# Results for crystals of two elements: density, Debye temperature and mean nearest-neighbour distance

For 11 crystals of two elements, the table gives the density, Debye temperature and mean nearest-neighbour distance, all calculated in VASP 6.6.1 at the optPBE-vdW level.

| crystal | density (g/cm³) | elastic Debye temperature (K) | mean nearest-neighbour distance (Å) |
|---|---|---|---|
| CO (rock salt) | 2.88 | 1034.9 | 2.0055 |
| CaO (rock salt) | 3.29 | 655.8 | 2.4189 |
| MgO (rock salt) | 3.50 | 922.0 | 2.1224 |
| MnAl2 (P4/mmm) | 3.74 | 567.4 | 2.5122 |
| SrO (rock salt) | 4.88 | 434.3 | 2.6030 |
| Ge3C (P-4m2) | 5.38 | 429.6 | 2.2001 |
| BaO (rock salt) | 5.88 | 297.4 | 2.7875 |
| VN (rock salt) | 6.11 | 821.8 | 2.0661 |
| MnGa2 (P4/mmm) | 6.63 | 393.6 | 2.5194 |
| MnIn2 (P4/mmm) | 7.23 | 263.6 | 2.7793 |
| CdO (rock salt) | 7.76 | 340.1 | 2.3953 |

Crystals with a higher Debye temperature tend to have a smaller mean nearest-neighbour distance. SrO doesn't follow this tendency: its Debye temperature is higher than that of CdO (434.3 K against 340.1 K), yet its mean nearest-neighbour distance is larger (2.6030 Å against 2.3953 Å). A further case is CaO compared with Ge3C. With 655.8 K against 429.6 K, the Debye temperature of CaO is higher, yet its mean nearest-neighbour distance is larger: 2.4189 Å for CaO and 2.2001 Å for Ge3C. The highest Debye temperature in the table belongs to CO, at 1034.9 K, and the lowest Debye temperature belongs to MnIn2, at 263.6 K.